For this part of the report, 16 crystals of space group R-3 were calculated with r2SCAN in GPAW, and their band gaps are given in the table. All crystals had first been relaxed with PBE, and these structures were then used for the calculations. No calculation was needed for the mean atomic mass, as it was obtained from the formula of each crystal.

| crystal | band gap (eV) | mean atomic mass (u) |
|---|---|---|
| Cu5AgSn6 | 0.000 | 95 |
| Cu2IrOsO6 | 0.000 | 61 |
| Ge | 0.000 | 73 |
| CdSnO3 | 1.526 | 56 |
| Li2NbBiO6 | 1.622 | 41 |
| Tl6TeO6 | 1.804 | 112 |
| ZnSnO3 | 1.905 | 46 |
| CaPtB2O6 | 2.572 | 35 |
| Ba2TaBiO6 | 2.908 | 76 |
| Li2TaNbO6 | 3.216 | 38 |
| InTlF6 | 3.264 | 54 |
| Ba2LaTaO6 | 4.143 | 69 |
| ScAlGa2O6 | 4.328 | 31 |
| CaSnB2O6 | 4.354 | 28 |
| Li2MgC2O6 | 5.201 | 14 |
| Al3GaO6 | 5.392 | 25 |

The 13 crystals that contain oxygen had a mean band gap of 2.998 eV, while the mean for the remaining crystals was 1.088 eV. Crystals with a higher mean atomic mass tended to have a smaller band gap. Ba2LaTaO6 and Li2NbBiO6 went against this. With 69 u, Ba2LaTaO6 had a higher mean atomic mass than Li2NbBiO6, which had 41 u. Even so, the band gap of Ba2LaTaO6, 4.143 eV, was larger than that of Li2NbBiO6, 1.622 eV.